Table of distance to the site's neighbours, substitution energy and change in volume per atom: point defects in crystals that contain zirconium

The table lists 11 point defects in crystals that contain zirconium with their distance to the site's neighbours, substitution energy and change in volume per atom, all calculated with PBEsol in VASP 6.6.1.

| crystal | crystal structure | defect | mean distance to neighbours (Å) | substitution energy (eV) | change in volume (%) |
|---|---|---|---|---|---|
| ZrO2 | P4_2/mnm | N-doped, cell of 24 atoms | 2.151 | 5.5 | 0.853 |
| Ba2ZrO4 | I4/mmm | Bi-doped, cell of 35 atoms | 2.214 | 8.0 | 1.935 |
| Li2ZrWO6 | R3 | Nb-doped, cell of 40 atoms | 1.984 | 0.6 | 0.624 |
| ZrTi2Pb3O9 | Pm | Bi-doped, cell of 30 atoms | 2.314 | 1.3 | 0.216 |
| ZrV2 | I4_1/amd | Hf-doped, −1.2% biaxial strain in the (001) plane, cell of 24 atoms | 3.022 | −0.1 | −0.156 |
| Zr2V3Fe | R-3m | Ti-doped, cell of 24 atoms | 2.964 | 0.0 | −1.306 |
| Ba2ZrTaO6 | Fm-3m | Sc-doped, cell of 40 atoms | 2.126 | −1.0 | −0.441 |
| Zr2HfCN2 | P3m1 | O-doped, cell of 24 atoms | 2.350 | −1.4 | 0.109 |
| Zr3CN | R3c | O-doped, cell of 30 atoms | 2.306 | −1.9 | −0.058 |
| ZrFe2 | I4_1/amd | Sc-doped, −1.5% biaxial strain in the (001) plane, cell of 24 atoms | 2.878 | 0.0 | −0.257 |
| Zr3TiSi4 | Pm | In-doped, cell of 32 atoms | 2.784 | 2.0 | 1.923 |

Of the crystals in the table, Bi-doped Ba2ZrO4 has the largest change in volume per atom, 1.935 %, and Ti-doped Zr2V3Fe the smallest, −1.306 %. As a tendency, the crystals with the higher substitution energies are also those with the larger changes in volume per atom, with some exceptions. This does not hold for Ti-doped Zr2V3Fe against O-doped Zr3CN. With 0.0 eV its substitution energy is higher than the −1.9 eV of O-doped Zr3CN, but its change in volume per atom is smaller: −1.306 % compared with −0.058 %.

For these energies, the defects are taken as neutral and the atoms are exchanged with the pure elements.